Calculated ionisation energy, electron affinity and minimum direct gap of films that contain oxygen

For this exercise we take 9 films that contain oxygen and tabulate their ionisation energy, electron affinity and minimum direct gap. Every value was calculated with vdW-DF-C09, using SIESTA 5.4.2. Before these calculations were made, each structure was relaxed using r2SCAN.

| crystal | crystal structure | film | ionisation energy (eV) | electron affinity (eV) | minimum direct gap (eV) |
|---|---|---|---|---|---|
| TaAlO4(110) | I4_1md | 9.2 Å | 7.9 | 5.02 | 2.90 |
| HfSiO4(110) | I4_1/amd | 9.3 Å | 7.8 | 3.41 | 4.44 |
| HfSnO4(010) | Pnc2 | 7.3 Å | 7.6 | 5.30 | 2.31 |
| Li2TaNbO6(11-20) | R-3 | 10.3 Å | 6.9 | 3.81 | 3.14 |
| LiInSi2O6(001) | C2/c | 5.1 Å | 6.0 | 4.87 | 1.14 |
| SrHfO3(100) | Pnma | 11.6 Å | 5.6 | 1.84 | 3.78 |
| MgO(11-20) | wurtzite | 9.9 Å | 5.5 | 2.28 | 3.20 |
| CaLaAlO4(100) | I4mm | 7.4 Å | 4.8 | 1.23 | 3.68 |
| Y2HfO5(001) | Cmcm | 10.8 Å | 4.5 | 1.07 | 3.52 |

At one end of the range of minimum direct gaps stands HfSiO4(110), with 4.44 eV. At the other end is LiInSi2O6(001), with 1.14 eV. Crystals with a larger minimum direct gap tend, on the whole, to have a smaller electron affinity. Compare HfSiO4(110) with Y2HfO5(001). The minimum direct gap of HfSiO4(110) is larger (4.44 eV against 3.52 eV), while its electron affinity is larger (3.41 eV against 1.07 eV).